**Results on electron affinity, ionisation energy and band gap for films that contain sulfur**

The table below lists the electron affinity, ionisation energy and band gap of 8 films that contain sulfur, as calculated with vdW-DF-C09 in SIESTA. Before the present calculations, PBEsol had been used to relax the crystal structures.

| crystal | crystal structure | film | electron affinity (eV) | ionisation energy (eV) | band gap (eV) |
|---|---|---|---|---|---|
| CdPbSeS(11-20) | R3m | 8.2 Å | 3.7 | 4.957 | 1.30 |
| Mg2Si2SO5(100) | – | 12 Å, S at the surface | 3.4 | 5.906 | 2.52 |
| KCSN(010) | Pbcm | 9.9 Å | 1.6 | 5.783 | 4.21 |
| Pb5Te2Se2S(11-20) | R3m | 4.4 Å | 3.4 | 4.814 | 1.44 |
| Cd5Te2SeS2(11-20) | R3m | 4.3 Å | 3.4 | 5.623 | 2.26 |
| RbInS2(110) | I-42d | 5.2 Å | 1.8 | 4.698 | 2.85 |
| CuAgS(100) | Cmcm | 3.9 Å | 2.8 | 5.392 | 2.59 |
| MgZn4Se4S(11-20) | R3m | 8.0 Å | 3.6 | 6.007 | 2.42 |

In general, the larger the band gap, the smaller the electron affinity, with some exceptions. The comparison of MgZn4Se4S(11-20) with Pb5Te2Se2S(11-20) runs against this tendency. Although the band gap of MgZn4Se4S(11-20) is larger, at 2.42 eV compared with 1.44 eV, its electron affinity of 3.6 eV is larger than the 3.4 eV of Pb5Te2Se2S(11-20).